**Crystals of space group P-3m1 that contain oxygen, calculated effective electron mass and density**

The following table contains calculated values of the effective electron mass and density for 14 crystals of space group P-3m1 that contain oxygen. The calculations were carried out in the unnamed code with r2SCAN.

| crystal | electron mass (mₑ) | density (g/cm³) |
|---|---|---|
| Lu2O3 | 0.4 | 10.424 |
| LuGa2InO6 | 0.3 | 7.452 |
| Ba3HfTi2O9 | 0.7 | 6.901 |
| Ba3Nb2MnO9 | 0.7 | 6.291 |
| La2YAl3O9 | 0.5 | 6.193 |
| Ba3Zr2TiO9 | 0.7 | 6.171 |
| Zr2TiO6 | 2.0 | 5.789 |
| ScInCu2O4 | 0.5 | 5.524 |
| ScGaCu2O4 | 0.5 | 5.376 |
| ScInW2O8 | 1.2 | 5.042 |
| LaYAl2O6 | 0.4 | 4.969 |
| ScAlCu2O4 | 0.6 | 4.829 |
| SrCaO2 | 0.8 | 4.333 |
| HfSnO4 | 0.5 | 3.405 |

The density ranges from 3.405 g/cm³ for HfSnO4 to 10.424 g/cm³ for Lu2O3. In this set of crystals, the density shows no clear dependence on the effective electron mass. Along ScAlCu2O4 4.829 g/cm³, ScGaCu2O4 5.376 g/cm³, ScInCu2O4 5.524 g/cm³, where only one element moves down its group, each step is accompanied by a rise in the density.